### Sheets that contain oxygen, computed band gap and electron affinity

For 12 sheets that contain oxygen, the band gap and electron affinity were calculated in VASP with r2SCAN+rVV10. The results are tabulated here. Before these calculations, each structure was relaxed with r2SCAN+D3(BJ).

```
crystal           form  band gap (eV)  electron affinity (eV)
LaIO      single layer          3.937                    2.95
CdMoTeO6      2 layers          3.414                    4.89
Bi2S2O    single layer          1.143                    3.97
Tl2O          4 layers          0.995                    3.93
LuBiS2O   single layer          0.979                    3.94
SbAsO4    single layer          4.266                    2.72
AlHO2         4 layers          5.210                    0.78
ZrMo2O8       2 layers          3.638                    5.57
VClO      single layer          0.196                    5.57
As2O3     single layer          4.461                    1.83
SnO           4 layers          0.377                    3.96
Ge3Sb2O9      2 layers          3.891                    2.00
```

Where the band gap is larger, the electron affinity is usually smaller. ZrMo2O8 has a larger band gap than LuBiS2O (3.638 eV against 0.979 eV). Its electron affinity is nevertheless larger: 5.57 eV against 3.94 eV.